Table of density, mean nearest-neighbour distance and effective electron mass for crystals that contain indium

Using CP2K and PBEsol, the density, mean nearest-neighbour distance and effective electron mass were calculated for 8 crystals that contain indium, as listed in the table below. These results do not settle whether each crystal can be made in practice, and some of the crystals are purely hypothetical.

| crystal | structure | density (g/cm³) | mean nearest-neighbour distance (Å) | electron mass (mₑ) |
|---|---|---|---|---|
| ScInCu2O4 | P-31m | 5.46 | 1.9158 | 0.6 |
| Sc3AlIn2N6 | Pmm2 | 5.79 | 2.2085 | 0.4 |
| MnInF3 | R3m | 4.99 | 2.2334 | 0.4 |
| ScInN2 | Pmmm | 6.49 | 2.2579 | 0.3 |
| Sc3GaIn2N6 | R3 | 5.06 | 2.0499 | 0.2 |
| NaLiIn2Te4 | I422 | 5.41 | 2.9937 | 0.2 |
| ScInN2 | P4/mmm | 6.47 | 2.2844 | 0.1 |
| GaInP2 | P3m1 | 4.45 | 2.4215 | 0.1 |

Of all the crystals listed, NaLiIn2Te4 comes out with the largest mean nearest-neighbour distance (2.9937 Å), while ScInCu2O4 has the smallest (1.9158 Å). The effective electron mass mostly falls as the mean nearest-neighbour distance rises. MnInF3 does not fit this tendency. Its mean nearest-neighbour distance is larger than that of Sc3GaIn2N6 (2.2334 Å against 2.0499 Å), yet its effective electron mass is larger (0.4 mₑ against 0.2 mₑ). NaLiIn2Te4 and ScInN2 (P4/mmm) are a further exception. NaLiIn2Te4 has the larger mean nearest-neighbour distance (2.9937 Å against 2.2844 Å), yet its effective electron mass is larger (0.2 mₑ against 0.1 mₑ).